**Computed formation energy and band gap for crystals of space group P-1**

The table lists the formation energy and band gap of 11 crystals of space group P-1, calculated with PBEsol in GPAW 26.7.0.

| crystal | formation energy (eV/atom) | band gap (eV) |
|---|---|---|
| Ca2MgP2H4O10 | -2.319 | 5.572 |
| Ca2MgAs2H4O10 | -1.907 | 3.995 |
| Ca2MgSb2H4O10 | -1.841 | 2.740 |
| Ca2MgBi2H4O10 | -1.606 | 1.451 |
| ZnCd3Se4O12 | -1.036 | 3.224 |
| Ba2Si3Ge | -0.432 | 0.000 |
| Pb8Te6SeS | -0.396 | 0.471 |
| SiGeSn2Se8 | -0.155 | 0.000 |
| NbMo3 | -0.083 | 0.000 |
| W3Mo | -0.004 | 0.000 |
| Si4GeC | 0.112 | 0.343 |

- A higher formation energy tends to go with a smaller band gap in this table.
- Si4GeC departs from this tendency: its formation energy is higher than that of Ba2Si3Ge (0.112 eV/atom against -0.432 eV/atom), yet its band gap is larger (0.343 eV against 0.000 eV).
- In the series Ca2MgP2H4O10 -2.319 eV/atom, Ca2MgAs2H4O10 -1.907 eV/atom, Ca2MgSb2H4O10 -1.841 eV/atom, Ca2MgBi2H4O10 -1.606 eV/atom, one element moves down its group from entry to entry, and the formation energy increases every time.

Whether each of these crystals can actually be made lies outside what such calculations show, and some exist only on paper.